# Crystals that contain indium and their volume per atom and formation energy

In this section we compare 10 crystals that contain indium. With MACE-MPA-0 in MACE 0.3.16, we calculate their volume per atom and formation energy, which the table lists. The formula of each crystal fixes its mean atomic mass, so this column is not a result of the calculations.

```
crystal               volume per atom (Å³)  mean atomic mass (u)  formation energy (eV/atom)
InBiC3N6 (R3c)                       15.98                    40                        0.03
In4Sb3N (P-43m)                      29.73                   105                        0.05
InCoCuAg (P3m1)                      17.27                    86                        0.19
Ga4InAuSe8 (F-43m)                   23.95                    87                       −0.41
In8AsP7 (R3)                         24.81                    76                       −0.09
GaInTe3 (R3c)                        30.55                   113                       −0.18
LiInPb2O6 (Pmm2)                     15.55                    63                       −1.17
KInSn2O6 (P4/mmm)                    13.49                    49                       −1.52
La2Sc8AlInN12 (C2/m)                 12.56                    39                       −1.48
LiMg2In2Ni3 (P-4m2)                  15.39                    58                       −0.22
```

The volume per atom ranges from 12.56 Å³ for La2Sc8AlInN12 up to 30.55 Å³ for GaInTe3. Most crystals follow one pattern here: the larger the volume per atom, the higher the mean atomic mass. InBiC3N6 does not follow this trend. Its volume per atom is larger than that of LiMg2In2Ni3 (15.98 Å³ against 15.39 Å³), but its mean atomic mass is lower (40 u against 58 u).